### Crystals that contain sulfur compared by transverse speed of sound and formation energy

Take 11 crystals that contain sulfur. Their transverse speed of sound and formation energy were worked out with PET-MAD-S 1.6 in UPET 0.3.1, and that is what the table shows.

| crystal | transverse speed of sound (km/s) | formation energy (eV/atom) |
|---|---|---|
| MgGeCS (Pmm2) | 3.672 | -0.1567 |
| CuAsS2 (Pnma) | 2.233 | -0.2459 |
| Ba2Na2CS (P-6m2) | 1.856 | -0.2914 |
| CuAgSb2S4 (Pmn2_1) | 1.910 | -0.2995 |
| CdSnPb2S4 (P4/mmm) | 2.095 | -0.5965 |
| Na2LiSb3S6 (P2/m) | 2.860 | -0.7081 |
| Zn2Cd2TeSe2S (P3m1) | 1.935 | -0.7266 |
| Cs4Hg2Te3S (Pm) | 0.925 | -0.9739 |
| Zn3Be2SeS4 (I-4m2) | 3.359 | -1.0380 |
| MgZn2SeS2 (Imm2) | 2.680 | -1.1620 |
| Cs2Na2TeS (P4mm) | 1.646 | -1.2658 |

In this table the formation energy and the transverse speed of sound don't show any clear relation to each other. Of all the crystals here, the transverse speed of sound is highest for MgGeCS (3.672 km/s) and lowest for Cs4Hg2Te3S (0.925 km/s).